Computed formation energy and volume per atom of crystals that contain bismuth

For 9 crystals that contain bismuth, the formation energy and volume per atom were computed with r2SCAN in the unnamed plane-wave code. The table shows them.

\begin{tabular}{lrr}
\hline
crystal & formation energy (eV/atom) & volume per atom (Å³) \\
\hline
La2AlBiO6 (P4/mmm) & -2.5471 & 14.093 \\
Cu3Au3Bi2 (Amm2) & 0.1226 & 18.852 \\
InNi2Bi (P4mm) & 0.1694 & 17.733 \\
NaBiO3 (R-3c) & -1.2238 & 13.186 \\
BiVO4 (I4\_1/amd) & -2.1155 & 14.315 \\
CdSiBi2 (I-42d) & 0.2006 & 33.640 \\
SrAgBiSe3 (P2\_1/m) & -0.9814 & 27.566 \\
GaIn5BiP5 (Pmm2) & -0.2847 & 26.597 \\
AuBiO2 (P4mm) & -0.3524 & 15.734 \\
\hline
\end{tabular}

The volume per atom ranges from 13.186 Å³ for NaBiO3 to 33.640 Å³ for CdSiBi2. There is a tendency for the volume per atom to be larger in crystals whose formation energy is higher.

An exception is InNi2Bi: its formation energy is higher than that of SrAgBiSe3 (0.1694 eV/atom against −0.9814 eV/atom), yet its volume per atom is smaller (17.733 Å³ against 27.566 Å³). The mean volume per atom is 14.332 Å³ for the 4 crystals that contain oxygen and 24.878 Å³ for the remainder.